# Table of minimum direct gap, Poisson's ratio, elastic constant C12 and volume per atom for crystals of two elements

For 15 crystals of two elements we computed the minimum direct gap, Poisson's ratio, elastic constant C12 and volume per atom with optB88-vdW in SIESTA 5.4.2, and the results are collected in the table.

```
crystal    structure  minimum direct gap (eV)  Poisson's ratio  C12 (GPa)  volume per atom (Å³)
AlF3            R-3c                     7.85           0.0003     -39.49                  10.5
SrF2        fluorite                     6.84           0.2977      46.05                  16.5
GaF3            R-3c                     4.73           0.1951       8.65                  11.3
HfO2        P4_2/nmc                     4.66           0.3973     232.32                  11.3
NaBr       rock salt                     4.26           0.2579       9.57                  26.7
ZrO2        fluorite                     3.70           0.3028     100.55                  11.2
CdCl2           R-3m                     3.46           0.3047      21.28                  25.1
CdF2        fluorite                     3.46           0.3797      63.05                  13.6
ZrO2        P4_2/mnm                     3.43           0.3060     181.58                  13.1
HfS2       CdI2 type                     1.77           0.2233      29.07                  22.1
WSe2        P6_3/mmc                     1.44           0.2148      46.07                  21.3
CdS      zinc blende                     1.07           0.3730      51.79                  26.1
WTe2        P6_3/mmc                     0.92           0.2331      38.26                  26.5
MoTe2       P6_3/mmc                     0.91           0.2390      38.59                  26.5
CdTe     zinc blende                     0.51           0.3641      37.55                  36.1
```

In the elastic constant C12 column the two ends are HfO2 and AlF3: HfO2 has the highest elastic constant C12 with 232.32 GPa, and AlF3 the lowest elastic constant C12 with -39.49 GPa. If you compare two crystals from the table, the one with the higher Poisson's ratio usually also has the higher elastic constant C12. An example that breaks the trend is CdCl2, which has a higher Poisson's ratio than WSe2 (0.3047 and 0.2148) but an elastic constant C12 that is lower (21.28 GPa and 46.07 GPa). The mean elastic constant C12 is 171.48 GPa among the 3 crystals that contain oxygen and 29.20 GPa among the rest. CdCl2 and ZrO2 (P4_2/mnm) have almost the same Poisson's ratio, 0.3047 and 0.3060, but their elastic constant C12 differs clearly, 21.28 GPa against 181.58 GPa.